Here we look at 9 crystals of four elements. For each one, PET-MAD-S 1.6 calculations in UPET gave the elastic constant C11 and Poisson's ratio shown in the table.

| crystal | structure | C11 (GPa) | Poisson's ratio |
|---|---|---|---|
| CdSnTeSe | P3m1 | 53.0 | 0.41 |
| ZnHg3Te3Se | R3m | 62.5 | 0.38 |
| Zn3Cd2SeS4 | I-4m2 | 104.7 | 0.34 |
| Cs2LaAgCl6 | Fm-3m | 40.1 | 0.34 |
| Mg3Be2Se4S | I-4m2 | 104.2 | 0.30 |
| LuYP4C4 | P4/m | 102.1 | 0.29 |
| Si2Ge2SnC | P3m1 | 167.0 | 0.24 |
| GaBSbP | P3m1 | 181.9 | 0.22 |
| Y6GaInC2 | Fm-3m | 179.2 | 0.21 |

CdSnTeSe has the highest Poisson's ratio, 0.41, and Y6GaInC2 the lowest, 0.21. Where the Poisson's ratio is higher, the elastic constant C11 is usually lower.

LuYP4C4 and Zn3Cd2SeS4 break the rule: Zn3Cd2SeS4 has a higher Poisson's ratio (0.34 against 0.29) and still a higher elastic constant C11 (104.7 GPa against 102.1 GPa). The 4 crystals that contain selenium have a mean Poisson's ratio of 0.36, the others one of 0.26. These calculations say nothing about whether each crystal can actually be made. Some exist only on paper.